## Crystals with the rock-salt structure and their lattice parameters a

We calculated the lattice parameters a of 7 crystals with the rock-salt structure with PBE+D3(BJ) in the unnamed code. The results are collected in the table below. Unlike the other columns, the mean atomic mass is fixed by the formula and needs no calculation.

```
crystal  mean atomic mass (u)  a (Å)
HfC                        95  4.620
YAs                        82  5.756
MnSe                       67  5.290
ZrN                        53  4.559
ZrC                        52  4.673
VN                         32  4.079
TiC                        30  4.291
```

When the crystals are compared by mean atomic mass, those with a higher mean atomic mass mostly also have a larger lattice parameter a. The tendency does not hold for HfC and MnSe. For HfC, the mean atomic mass is 95 u and the lattice parameter a is 4.620 Å. For MnSe, they are 67 u and 5.290 Å. So HfC has the higher mean atomic mass but the smaller lattice parameter a.